### A comparison of mean nearest-neighbour distance and band gap in single layers

This section looks at 13 single layers. For each of them, the mean nearest-neighbour distance and band gap were calculated with r2SCAN, using VASP.

| crystal | mean nearest-neighbour distance (Å) | band gap (eV) |
|---|---|---|
| TaMoTeSe3 | 2.585 | 0.0 |
| Ga3TeSe2 | 2.471 | 2.0 |
| Al3In3Se4S2 | 2.439 | 2.4 |
| HfSn3Te6S2 | 2.757 | 0.0 |
| Ga3Se2S | 2.407 | 2.6 |
| TaSn2Se5S | 2.575 | 0.0 |
| HfTiS4 | 2.459 | 0.7 |
| Bi5SbSe9 | 2.873 | 1.0 |
| Mo4Te5Se3 | 2.631 | 0.0 |
| GeAs | 2.446 | 1.8 |
| Ga4Se3S | 2.413 | 2.5 |
| WMo3Te4S4 | 2.518 | 1.1 |
| HfPtS4 | 2.440 | 1.2 |

On the whole, the band gap tends to be smaller where the mean nearest-neighbour distance is larger. Bi5SbSe9 and TaSn2Se5S go against this tendency. Bi5SbSe9 has the larger mean nearest-neighbour distance of the two (2.873 Å against 2.575 Å), but its band gap (1.0 eV) is larger than that of TaSn2Se5S (0.0 eV).

Ga3TeSe2 and HfPtS4 also go against the tendency. Although Ga3TeSe2 has a larger mean nearest-neighbour distance than HfPtS4, at 2.471 Å versus 2.440 Å, the band gap of Ga3TeSe2 is larger, with 2.0 eV against 1.2 eV for HfPtS4. Bi5SbSe9 has the largest mean nearest-neighbour distance in the table (2.873 Å), while the smallest mean nearest-neighbour distance belongs to Ga3Se2S (2.407 Å).